Crystals of space group I4/mmm: Poisson's ratio, longitudinal speed of sound, transverse speed of sound and volume per atom

The Poisson's ratio, longitudinal speed of sound, transverse speed of sound and volume per atom of 9 crystals of space group I4/mmm were calculated with PET-OMat-S in UPET and are gathered in the table that follows.

| crystal | Poisson's ratio | longitudinal speed of sound (km/s) | transverse speed of sound (km/s) | volume per atom (Å³) |
|---|---|---|---|---|
| Hf5TiCr2N8 | 0.2726 | 6.22 | 3.48 | 10.90 |
| Al8CoNiPt2Ru4 | 0.2758 | 5.97 | 3.32 | 13.43 |
| Ni3Pd | 0.3249 | 5.42 | 2.76 | 12.00 |
| TaW5Mo2 | 0.3114 | 5.09 | 2.66 | 16.29 |
| Co4Pt5 | 0.2982 | 4.23 | 2.27 | 13.73 |
| BaPt2B2 | 0.2742 | 4.16 | 2.32 | 18.21 |
| Ba2HfSe2S2 | 0.2793 | 4.01 | 2.22 | 29.27 |
| Li3AuCl4 | 0.3570 | 3.40 | 1.60 | 19.12 |
| InCuAu2 | 0.4426 | 2.98 | 0.96 | 17.41 |

Of the crystals in the table, InCuAu2 has the highest Poisson's ratio, at 0.4426, and Hf5TiCr2N8 has the lowest, at 0.2726. On the whole, the transverse speed of sound runs against the Poisson's ratio. Where the Poisson's ratio is higher, the transverse speed of sound is usually lower. Not every pair follows it, however. For Ni3Pd the Poisson's ratio is 0.3249 and for Ba2HfSe2S2 it is 0.2793, so Ni3Pd has the higher Poisson's ratio, but its transverse speed of sound of 2.76 km/s is higher than the 2.22 km/s found for Ba2HfSe2S2.